# Band gap and volume per atom across a set of crystals that contain oxygen

The table below gives the band gap and volume per atom of 11 crystals that contain oxygen, calculated with vdW-DF-cx in SIESTA.

| crystal | band gap (eV) | volume per atom (Å³) |
|---|---|---|
| Ba2SnPbO6 (P4/mmm) | 0.0 | 15.33 |
| Ca2SiO4 (I4/mmm) | 4.4 | 10.72 |
| BaTiO3 (cubic perovskite) | 1.8 | 12.66 |
| Sr2ZnCu2S2O2 (I4/mmm) | 1.0 | 15.58 |
| CsNbO3 (P4mm) | 1.5 | 17.58 |
| IrO2 (rutile) | 0.0 | 10.60 |
| ZnSiO3 (Amm2) | 3.1 | 12.91 |
| GeSnO4 (P2_1/c) | 0.5 | 10.26 |
| SrSnO3 (P4/mbm) | 1.3 | 13.63 |
| ScAlGaInO6 (R3) | 3.0 | 10.81 |
| In2Ge2O7 (C2/m) | 1.7 | 13.28 |

IrO2 and ScAlGaInO6 have nearly the same volume per atom, 10.60 Å³ and 10.81 Å³, but clearly different band gaps: 0.0 eV and 3.0 eV. For this set of crystals, volume per atom and band gap appear to be unrelated.